We calculate the bulk modulus, elastic constant C13, mean nearest-neighbour distance and Poisson's ratio of 13 crystals of the CdI2 type with PBE+D3(BJ), using the unnamed code, and collect the results in the table below.

<table>
<tr><th>crystal</th><th>bulk modulus (GPa)</th><th>C13 (GPa)</th><th>mean nearest-neighbour distance (Å)</th><th>Poisson's ratio</th></tr>
<tr><td>MgCl2</td><td>21.60</td><td>7</td><td>2.5041</td><td>0.258</td></tr>
<tr><td>HfS2</td><td>39.16</td><td>8</td><td>2.5406</td><td>0.209</td></tr>
<tr><td>CaCl2</td><td>17.00</td><td>8</td><td>2.7413</td><td>0.268</td></tr>
<tr><td>ZrS2</td><td>39.31</td><td>9</td><td>2.5567</td><td>0.214</td></tr>
<tr><td>TaS2</td><td>51.04</td><td>11</td><td>2.4660</td><td>0.189</td></tr>
<tr><td>TiS2</td><td>45.95</td><td>12</td><td>2.4089</td><td>0.192</td></tr>
<tr><td>VSe2</td><td>40.16</td><td>15</td><td>2.4682</td><td>0.163</td></tr>
<tr><td>ZrTe2</td><td>33.87</td><td>16</td><td>2.8866</td><td>0.197</td></tr>
<tr><td>SnSe2</td><td>34.31</td><td>18</td><td>2.7303</td><td>0.260</td></tr>
<tr><td>VS2</td><td>55.05</td><td>18</td><td>2.3320</td><td>0.181</td></tr>
<tr><td>NbTe2</td><td>48.16</td><td>25</td><td>2.7890</td><td>0.210</td></tr>
<tr><td>PtS2</td><td>61.17</td><td>32</td><td>2.3948</td><td>0.184</td></tr>
<tr><td>PtTe2</td><td>72.97</td><td>47</td><td>2.7067</td><td>0.262</td></tr>
</table>

The elastic constant C13 ranges from 7 GPa for MgCl2 to 47 GPa for PtTe2. Most crystals that have a higher bulk modulus also show a higher elastic constant C13. One departure is seen for TaS2, whose bulk modulus of 51.04 GPa is higher than the 34.31 GPa of SnSe2, while its elastic constant C13 of 11 GPa is lower than the 18 GPa of SnSe2. ZrS2 and ZrTe2 likewise go against it. With 39.31 GPa, ZrS2 has a higher bulk modulus than ZrTe2 with 33.87 GPa, yet the elastic constant C13 of ZrS2 (9 GPa) is lower than that of ZrTe2 (16 GPa). The 3 crystals that contain tellurium have a mean elastic constant C13 of 29 GPa, the others one of 14 GPa. Going down a group in the series TiS2 12 GPa, ZrS2 9 GPa, HfS2 8 GPa, the elastic constant C13 decreases at every step.